This table holds formation energy, density and mean nearest-neighbour distance of 11 crystals that contain copper. Each value is a PET-OMAD-S+D3(BJ) result from UPET.

| crystal | formation energy (eV/atom) | density (g/cm³) | mean nearest-neighbour distance (Å) |
|---|---|---|---|
| CdCu2SiTe4 (I-42m) | −0.0340 | 6.106 | 2.552 |
| AlCuTe2 (I-42d) | −0.1820 | 5.514 | 2.547 |
| GaCuTeS (R3m) | −0.3333 | 5.696 | 2.322 |
| ZnCu2SnSe3S (P1) | −0.3598 | 5.726 | 2.313 |
| Cu4Br3Cl (P-43m) | −0.3240 | 5.442 | 2.310 |
| ZnCu2SnSe2S2 (P1) | −0.4202 | 5.466 | 2.299 |
| Cu2ZnSnS4 (I-4) | −0.5423 | 4.853 | 2.275 |
| CuCl (zinc blende) | −0.3772 | 4.601 | 2.264 |
| TiCu4S4 (I-42m) | −0.6742 | 4.952 | 2.245 |
| Cu2WS4 (I-42m) | −0.4606 | 5.410 | 2.242 |
| AlCuSi2N4 (I-4) | −1.1145 | 4.361 | 1.796 |

Of all entries, CdCu2SiTe4 shows the highest density (6.106 g/cm³) and AlCuSi2N4 the lowest (4.361 g/cm³). Mostly, the density is higher in crystals whose mean nearest-neighbour distance is larger. The tendency does not always hold. For AlCuTe2, the mean nearest-neighbour distance is larger than for ZnCu2SnSe3S (2.547 Å against 2.313 Å), and still its density is lower (5.514 g/cm³ against 5.726 g/cm³). Of the crystals listed, 3 contain tellurium. For them the density averages 5.772 g/cm³. The remaining crystals average 5.101 g/cm³.